# Table: effective hole mass, effective electron mass and band gap of crystals that contain cadmium

The table below lists 9 crystals that contain cadmium with their effective hole mass, effective electron mass and band gap. All values were calculated with r2SCAN in VASP. The atomic positions and cell shapes were relaxed with LDA first.

<table>
<tr><th>crystal</th><th>structure</th><th>hole mass (mₑ)</th><th>electron mass (mₑ)</th><th>band gap (eV)</th></tr>
<tr><td>Mg6ZnCdS8</td><td>Cmmm</td><td>0.5</td><td>0.336</td><td>1.53</td></tr>
<tr><td>Al2Cd3SiO8</td><td>Cm</td><td>4.0</td><td>0.339</td><td>1.51</td></tr>
<tr><td>ZrTiCd2S2O4</td><td>I4mm</td><td>1.0</td><td>0.377</td><td>1.29</td></tr>
<tr><td>GaInCd3GeO8</td><td>Cm</td><td>1.2</td><td>0.209</td><td>0.98</td></tr>
<tr><td>In2Cd3GeO8</td><td>Cm</td><td>3.6</td><td>0.194</td><td>0.84</td></tr>
<tr><td>Mg6ZnCdSe8</td><td>Cmmm</td><td>0.4</td><td>0.269</td><td>0.84</td></tr>
<tr><td>Zn2Cd2Te3Se</td><td>R3m</td><td>0.2</td><td>0.132</td><td>0.76</td></tr>
<tr><td>In2Cd3SiO8</td><td>Cm</td><td>2.1</td><td>0.177</td><td>0.60</td></tr>
<tr><td>Zn2Cd2TeSe3</td><td>R3m</td><td>0.3</td><td>0.101</td><td>0.38</td></tr>
</table>

In most cases, the crystal with the larger effective electron mass also has the larger band gap. This does not hold for ZrTiCd2S2O4 and Mg6ZnCdS8. The effective electron mass of ZrTiCd2S2O4 is larger (0.377 mₑ against 0.336 mₑ), but its band gap of 1.29 eV is smaller than the 1.53 eV of Mg6ZnCdS8.